The table gives the change in volume per atom and maximum gap near the Fermi level of 13 point defects in crystals that contain tantalum, all of which I computed at the r2SCAN level using the unnamed plane-wave code.

| crystal | crystal structure | defect | change in volume (%) | max. gap near the Fermi level (eV) |
|---|---|---|---|---|
| GdTaO4 | C2/c | 6.25% F | 1.0 | 3.9 |
| YTaO4 | P2/c | 6.25% Se | 12.1 | 3.7 |
| Sr2TaAlO6 | Fm-3m | S-doped, cell of 40 atoms | 3.9 | 3.6 |
| K3TaO8 | I-42m | Nb-doped, cell of 48 atoms | 0.0 | 3.5 |
| TaBiO4 | P-1 | Hf-doped, cell of 24 atoms | −0.7 | 2.8 |
| LiTaO3 | R3c | 12.5% Te | 0.5 | 2.2 |
| Ta3NbN4O4 | Cm | Ti-doped, cell of 48 atoms | −0.5 | 2.1 |
| Ca2Ta2O7 | Fd-3m | Se-doped, cell of 44 atoms | 3.5 | 2.1 |
| TaNb2VO10 | Amm2 | 25% Ti | 0.7 | 1.6 |
| ScTaPb2O6 | Amm2 | In-doped, cell of 30 atoms | −0.1 | 1.1 |
| Ta2O5 | Pmmn | 2.5% Ge | 1.6 | 1.1 |
| TaInO4 | P2/c | 6.25% P | 5.3 | 1.0 |
| Ba5Ta4O15 | P-3m1 | As-doped, cell of 24 atoms | 7.7 | 0.8 |

Sorting the crystals by maximum gap near the Fermi level reveals no clear pattern in the change in volume per atom. The maximum gap near the Fermi level ranges from 0.8 eV for As-doped Ba5Ta4O15 to 3.9 eV for GdTaO4 with 6.25% F.